Table of mean nearest-neighbour distance and density for crystals of space group P6_3/mcm

This exercise uses calculated data for 7 crystals of space group P6_3/mcm. The table gives mean nearest-neighbour distance and density, obtained with PET-OMAD-S in UPET. One column is not a calculated result. The mean atomic mass follows from the formula of each crystal.

| crystal | mean nearest-neighbour distance (Å) | mean atomic mass (u) | density (g/cm³) |
|---|---|---|---|
| Ti5Ge3 | 2.5675 | 57.2 | 6.061 |
| Ti2Nb3Si3 | 2.5823 | 57.3 | 6.197 |
| Nb5Si3 | 2.5943 | 68.6 | 7.123 |
| Zr3Ti2Si3 | 2.6862 | 56.7 | 5.510 |
| Hf5Ga3 | 2.7443 | 137.7 | 11.970 |
| Zr5CuSn3 | 2.8111 | 97.3 | 7.884 |
| Y5Pb3 | 3.1115 | 133.3 | 7.791 |

Of all the crystals, Hf5Ga3 has the highest density, with 11.970 g/cm³. At the other end stands Zr3Ti2Si3, with 5.510 g/cm³. There is a general trend between the density and the mean atomic mass. It is not strict, but a higher density mostly means a higher mean atomic mass. An exception to the trend: Zr5CuSn3 has a higher density than Y5Pb3 (7.884 g/cm³ against 7.791 g/cm³), but a lower mean atomic mass (97.3 u against 133.3 u). For Zr5CuSn3 and Y5Pb3, the density is almost the same, at 7.884 g/cm³ and 7.791 g/cm³. The mean atomic mass is clearly different. It is 97.3 u for Zr5CuSn3 and 133.3 u for Y5Pb3.